Calculated Fermi velocity and density of states near the Fermi level of crystals of two elements

We calculated the Fermi velocity and density of states near the Fermi level of 11 crystals of two elements with LDA in GPAW. The results are collected in the table below. All structures had first been relaxed with PBEsol. The properties were then calculated with another method. The mean atomic mass follows from the chemical formula alone, so it is not a calculated result.

| crystal | structure | mean Fermi velocity (×10⁵ m/s) | mean atomic mass (u) | DOS within 0.2 eV of the Fermi level (states/eV per atom) |
|---|---|---|---|---|
| TiAl | WC type | 2.9 | 37 | 1.3 |
| Al2Cd | Immm | 12.6 | 55 | 0.4 |
| VNi3 | I4/mmm | 2.8 | 57 | 0.7 |
| FeCo3 | Pmmm | 2.5 | 58 | 1.3 |
| Si2Sn | antifluorite | 11.0 | 58 | 0.6 |
| TiMo | Cmmm | 4.6 | 72 | 1.1 |
| NiAg | P3m1 | 2.4 | 83 | 1.2 |
| NiMo2 | fluorite | 3.5 | 84 | 1.3 |
| Cd3N | P-6m2 | 4.7 | 88 | 0.6 |
| HfCr | WC type | 2.8 | 115 | 1.1 |
| PbS | P4_2/mmc | 3.7 | 120 | 0.7 |

The Fermi velocity is highest for Al2Cd, at 12.6 ×10⁵ m/s, and lowest for NiAg, at 2.4 ×10⁵ m/s. As a rule of thumb for this table, the higher the Fermi velocity, the lower the density of states near the Fermi level. Not every pair of crystals follows it. Compare NiMo2 and VNi3. NiMo2 has the higher Fermi velocity, 3.5 ×10⁵ m/s against 2.8 ×10⁵ m/s. Its density of states near the Fermi level, however, is higher: 1.3 states/eV per atom against 0.7 states/eV per atom.